Crystals that contain zirconium: densities of states near the Fermi level

We calculated the densities of states near the Fermi level of 12 crystals that contain zirconium with LDA, using Elk, and the results are listed below. The crystal structures had been relaxed with PBEsol before these calculations. The mean atomic mass does not come out of the calculations but follows from the chemical formula.

| crystal | mean atomic mass (u) | DOS within 0.2 eV of the Fermi level (states/eV per atom) |
|---|---|---|
| ZrN (NiAs type) | 52.62 | 0.263 |
| ZrTaC2 (P4/mmm) | 74.05 | 0.286 |
| Zr3CN2 (Immm) | 52.28 | 0.286 |
| ZrAs (P6_3/mmc) | 83.07 | 0.305 |
| ZrRu (CsCl type) | 96.15 | 0.322 |
| ZrGeSb (P4/nmm) | 95.20 | 0.328 |
| ZrAl3 (Cu3Au type) | 43.04 | 0.462 |
| ZrTiGe2 (Pmma) | 71.09 | 0.484 |
| Zr6NiTe2 (P-62m) | 95.69 | 0.610 |
| ZrNbO4 (P-4m2) | 41.35 | 0.621 |
| ZrIr3 (Cu3Au type) | 166.97 | 0.693 |
| ZrNi4Pd (F-43m) | 72.07 | 1.046 |

Knowing the density of states near the Fermi level of one of these crystals tells you little about its mean atomic mass. The density of states near the Fermi level ranges from 0.263 states/eV per atom for ZrN up to 1.046 states/eV per atom for ZrNi4Pd. Compare Zr6NiTe2 and ZrNbO4. Their density of states near the Fermi level is close (0.610 states/eV per atom versus 0.621 states/eV per atom), while their mean atomic mass is not (95.69 u versus 41.35 u).